### Calculated density, shear modulus, lattice parameter a and elastic constant C12 of crystals of space group P3m1

I've put the density, shear modulus, lattice parameter a and elastic constant C12 of 6 crystals of space group P3m1 into the table below. The figures come from r2SCAN+D3(BJ) calculations run in the unnamed code.

\begin{tabular}{lrrrr}
\hline
crystal & density (g/cm³) & shear modulus (GPa) & a (Å) & C12 (GPa) \\
\hline
Mg4Hg2Te3Se3 & 5.13 & 13.07 & 4.4159 & 38.89 \\
GeSeS & 4.78 & 24.65 & 3.5035 & 42.83 \\
MgGeN2 & 4.40 & 79.56 & 3.1940 & 102.27 \\
YScInN3 & 6.32 & 114.31 & 3.3236 & 113.74 \\
YScAlN3 & 4.98 & 126.97 & 3.1795 & 138.74 \\
YScGaN3 & 5.84 & 87.79 & 3.2318 & 145.53 \\
\hline
\end{tabular}

Broadly, the higher the elastic constant C12, the higher the shear modulus, though the rule is not strict. YScGaN3 goes against this: its elastic constant C12 is higher than that of YScInN3 (145.53 GPa against 113.74 GPa), yet its shear modulus is lower (87.79 GPa against 114.31 GPa). Along YScAlN3 138.74 GPa, YScGaN3 145.53 GPa, YScInN3 113.74 GPa, where one element moves down its group, the elastic constant C12 does not change in a single direction.